The table lists the elastic constant C11, elastic constant C13, transverse speed of sound and band gap of 7 crystals that contain sulfur, calculated with PBEsol in Quantum ESPRESSO.

| crystal | structure | C11 (GPa) | C13 (GPa) | transverse speed of sound (km/s) | band gap (eV) |
|---|---|---|---|---|---|
| Hg3Se2S | I-4m2 | 79.37 | 48.20 | 1.4 | 0.00 |
| Hg2SeS | P3m1 | 75.20 | 39.97 | 1.4 | 0.00 |
| BaAgSF | P4/nmm | 109.76 | 47.52 | 2.2 | 1.45 |
| SrAg2S2 | P-3m1 | 109.16 | 44.87 | 2.2 | 0.73 |
| GeS2 | P3_121 | 35.81 | 10.08 | 1.7 | 1.70 |
| Cd4TeS3 | P3m1 | 75.94 | 38.68 | 1.7 | 0.00 |
| RbLiS | P4/nmm | 54.30 | 17.86 | 2.4 | 2.87 |

The transverse speed of sound and the band gap tend to rise together. Compare SrAg2S2 with GeS2: the transverse speed of sound is 2.2 km/s and 1.7 km/s, so SrAg2S2 has the higher transverse speed of sound. The band gap of SrAg2S2 (0.73 eV) is nevertheless smaller than that of GeS2 (1.70 eV).